# Calculated mean nearest-neighbour distance and surface energy of films that contain lead

For 8 films that contain lead, I ran PET-OMAD-S calculations in UPET and collected the mean nearest-neighbour distance and surface energy in the table below.

| crystal | crystal structure | film | mean nearest-neighbour distance (Å) | surface energy (J/m²) |
|---|---|---|---|---|
| CdPbTe2(11-20) | R-3m | 4.4 Å | 2.8429 | 0.185 |
| Pb4Te2SeS(010) | C2/m | 6.6 Å | 2.9255 | 0.552 |
| MgPbS2(010) | Pmmn | 8.5 Å | 2.6426 | 0.268 |
| SnPb5Se6(010) | C2/m | 12.9 Å | 2.8571 | 0.353 |
| SnPbTeS(11-20) | R3m | 8.8 Å | 2.7495 | 0.284 |
| SnPbSe2(11-20) | R-3m | 6.4 Å | 2.8911 | 0.583 |
| MgPb3(11-20) | P-6m2 | 3.5 Å | 3.1554 | 0.462 |
| Ti4HgPbC2(11-20) | P-6m2 | 7.8 Å | 2.2652 | 2.059 |

Of all entries, Ti4HgPbC2(11-20) has the highest surface energy (2.059 J/m²), while the surface energy of CdPbTe2(11-20) is lowest (0.185 J/m²). Sorting by mean nearest-neighbour distance does not put the surface energy in any recognizable order.